# Calculated mean nearest-neighbour distance and density of states near the Fermi level of crystals of space group P4/nmm

The table below lists the mean nearest-neighbour distance and density of states near the Fermi level of 13 crystals of space group P4/nmm. I calculate all values with PBEsol in the unnamed code.

| crystal | mean nearest-neighbour distance (Å) | DOS within 0.2 eV of the Fermi level (states/eV per atom) |
|---|---|---|
| TiVN | 1.9716 | 0.5 |
| TiVC | 2.0095 | 0.8 |
| CdCoO2 | 2.0621 | 0.8 |
| CdHgO2 | 2.3476 | 0.1 |
| TiVAs | 2.5311 | 0.6 |
| FeMo | 2.5417 | 1.0 |
| TaNi | 2.5627 | 0.5 |
| TaRh | 2.6093 | 0.8 |
| TaPd | 2.6845 | 0.5 |
| TaPt | 2.6846 | 0.5 |
| TiMo | 2.6921 | 1.4 |
| WMo | 2.7180 | 0.5 |
| InMo | 2.7665 | 0.5 |

Of all the crystals here, InMo comes out with the largest mean nearest-neighbour distance (2.7665 Å), while TiVN has the smallest (1.9716 Å). I see no clear relation between the density of states near the Fermi level and the mean nearest-neighbour distance in this table. With one element going down a group (TaNi 2.5627 Å, TaPd 2.6845 Å, TaPt 2.6846 Å), the mean nearest-neighbour distance rises step by step.